Using LDA in the unnamed code, we calculate the mean nearest-neighbour distance and net spin moment per atom for each of 9 single layers. The table shows the values.

```
crystal,mean nearest-neighbour distance (Å),net moment per atom (μB)
Ta3CrTe8,2.67,0.2
MgMnBr4,2.62,0.8
MnBr2,2.62,1.7
Ta3CrTe7Se,2.62,0.1
Ta3CrTe4Se4,2.56,0.2
Ta3CrTe3Se5,2.52,0.1
Ta3CrSe8,2.49,0.1
NiBr2,2.46,0.7
VO2,1.90,0.3
```

We find no clear link between mean nearest-neighbour distance and net spin moment per atom here. We split the table into the 3 crystals that contain bromine and the others. The mean net spin moment per atom is 1.1 μB for the first group and 0.2 μB for the second.